# Distance to the site's neighbours and change in volume per atom for a set of point defects in crystals that contain antimony

Here you will find 10 point defects in crystals that contain antimony with their distance to the site's neighbours and change in volume per atom, each value calculated using PBE as implemented in CP2K.

```
crystal,crystal structure,defect,mean distance to neighbours (Å),change in volume (%)
CaZn2Sb2,P-3m1,"Sr-doped, cell of 30 atoms",3.3201,1.2
Al2GaInSb4,Pm,"Hg-doped, cell of 32 atoms",2.8276,0.8
Ga2SbAs,P-4m2,25% Sn,2.6412,0.2
Ga5Sb2As2P,Imm2,20% Pb,2.9280,7.6
LaRu2SbO6,R3,16.7% N,1.8360,2.8
Al3GaSb4,R3m,16.7% Zn,2.6972,-0.4
Sb,C2/m,"6.25% Ge, +0.75% biaxial strain in the (11-20) plane",3.0600,-1.5
NbSb2,C2/m,25% W,2.9377,-1.4
Al3In2Sb5,R3m,12.5% Si,2.6805,-0.6
In2SbP,R3m,14.3% Si,2.6325,0.0
```

At 7.6 %, Ga5Sb2As2P with 20% Pb tops the table in change in volume per atom, while Sb with 6.25% Ge sits at the bottom with -1.5 %. Knowing the distance to the site's neighbours of a crystal here tells you little about its change in volume per atom, because the two do not track each other in any clear way. Although the distance to the site's neighbours of Ga5Sb2As2P with 20% Pb (2.9280 Å) nearly matches that of NbSb2 with 25% W (2.9377 Å), the change in volume per atom of Ga5Sb2As2P with 20% Pb is 7.6 %, well away from the -1.4 % of NbSb2 with 25% W.